**Table of mean nearest-neighbour distance, work function and surface energy for films with (111) faces**

The data set covers 18 films with (111) faces. For each of them the mean nearest-neighbour distance, work function and surface energy were calculated in the unnamed plane-wave code with PBEsol, and the results are listed in the table.

\begin{tabular}{lrrrrr}
\hline
crystal & crystal structure & film & mean nearest-neighbour distance (Å) & work function (eV) & surface energy (J/m²) \\
\hline
FeNi3(111) & Cu3Au type & 4.0 Å & 2.39 & 5.1 & 2.37 \\
V(111) & bcc & 16.2 Å & 2.45 & 3.9 & 3.00 \\
Mo(111) & bcc & 9.9 Å & 2.56 & 4.1 & 3.36 \\
Cu3Au(111) & Cu3Au type & 8.6 Å & 2.57 & 5.0 & 1.39 \\
VIr3(111) & Cu3Au type & 11.0 Å & 2.59 & 5.4 & 2.89 \\
W(111) & bcc & 6.4 Å & 2.62 & 4.2 & 4.05 \\
Ga2Au(111) & antifluorite & 14.1 Å & 2.62 & 4.3 & 0.79 \\
CoPt3(111) & Cu3Au type & 11.1 Å & 2.66 & 5.5 & 1.94 \\
TiPt3(111) & Cu3Au type & 11.3 Å & 2.66 & 5.3 & 2.02 \\
HfRh3(111) & Cu3Au type & 6.7 Å & 2.70 & 4.8 & 2.49 \\
IrSn2(111) & fluorite & 14.7 Å & 2.73 & 4.4 & 0.88 \\
ScAl3(111) & Cu3Au type & 9.4 Å & 2.85 & 4.3 & 1.40 \\
AuSn2(111) & fluorite & 11.6 Å & 2.86 & 4.1 & 0.47 \\
Ag(111) & fcc & 16.4 Å & 2.86 & 4.5 & 1.00 \\
YSn3(111) & Cu3Au type & 10.7 Å & 3.14 & 3.9 & 0.51 \\
Sn(111) & fcc & 11.2 Å & 3.28 & 4.2 & 0.39 \\
Th3Na(111) & Cu3Au type & 11.4 Å & 3.37 & 3.5 & 0.93 \\
Th3Y(111) & Cu3Au type & 11.5 Å & 3.42 & 3.7 & 1.10 \\
\hline
\end{tabular}

The mean nearest-neighbour distance ranges from 2.39 Å for FeNi3(111) up to 3.42 Å for Th3Y(111). Looking at the mean nearest-neighbour distance and the surface energy side by side, one tends to fall as the other rises: a larger mean nearest-neighbour distance mostly comes with a lower surface energy. An example that runs the other way is ScAl3(111), whose mean nearest-neighbour distance of 2.85 Å is larger than the 2.62 Å of Ga2Au(111), while its surface energy, 1.40 J/m², is higher than the 0.79 J/m² found for Ga2Au(111). HfRh3(111) and IrSn2(111) have nearly the same mean nearest-neighbour distance, 2.70 Å and 2.73 Å, but clearly different surface energies, 2.49 J/m² and 0.88 J/m².